Point defects in crystals that contain oxygen and their change in volume per atom and distance to the site's neighbours

The table lists change in volume per atom and distance to the site's neighbours for 10 point defects in crystals that contain oxygen. All values were calculated with SevenNet-l3i5 in SevenNet.

```
crystal	crystal structure	defect	change in volume (%)	mean distance to neighbours (Å)
NiN2O6	Pa-3	Si-doped, cell of 36 atoms	4.5	1.58
GaPO4	I-4	V-doped, cell of 30 atoms	4.9	1.74
Sc2SiGeO7	Cm	7.14% N	0.8	1.74
TiO2	P4_2/mnm	V-doped, cell of 24 atoms	-0.1	1.97
MgZn3O4	Pm	12.5% N	0.2	2.00
Al3InO6	R3	8.33% N	1.0	2.00
MgZn2In2O6	R3m	5.56% N	-0.5	2.05
Ga3InO6	Cm	F-doped, cell of 30 atoms	1.6	2.16
ScInCu2O4	P-3m1	Cl-doped, cell of 32 atoms	2.7	2.17
ZrNbO4	P-4m2	P-doped, cell of 24 atoms	7.0	2.47
```

At the top of the range in change in volume per atom stands P-doped ZrNbO4 with 7.0 %. At the bottom stands MgZn2In2O6 with 5.56% N with -0.5 %. Change in volume per atom does not follow distance to the site's neighbours in any clear way here.